**Table of formation energy, shear modulus, transverse speed of sound and Poisson's ratio for crystals of space group Cmmm**

The table holds calculated formation energy, shear modulus, transverse speed of sound and Poisson's ratio. It covers 9 crystals of space group Cmmm. The method is MACE-MPA-0, and the program is MACE.

```
crystal     formation energy (eV/atom)  shear modulus (GPa)  transverse speed of sound (km/s)  Poisson's ratio
CoCu2Pt                           0.05                62.45                             2.259            0.334
WMo                               0.00               132.54                             3.007            0.327
LaCo4Ni                          -0.06                45.39                             2.349            0.340
YZnNi4                           -0.37                62.29                             2.860            0.293
CeNi4Ge                          -0.49                59.52                             2.618            0.325
Al4CoPtRh2                       -0.93                76.02                             2.932            0.328
Mg5ZnSe6                         -1.11                40.82                             3.033            0.234
Mg5ZnS6                          -1.27                46.75                             3.955            0.234
Mg5ZnO6                          -2.60               104.00                             5.085            0.223
```

Where the transverse speed of sound is higher, the Poisson's ratio is usually lower. WMo and YZnNi4 are one exception to this. The transverse speed of sound of WMo is higher (3.007 km/s against 2.860 km/s). Its Poisson's ratio is higher (0.327 against 0.293). The transverse speed of sound ranges from 2.259 km/s for CoCu2Pt to 5.085 km/s for Mg5ZnO6.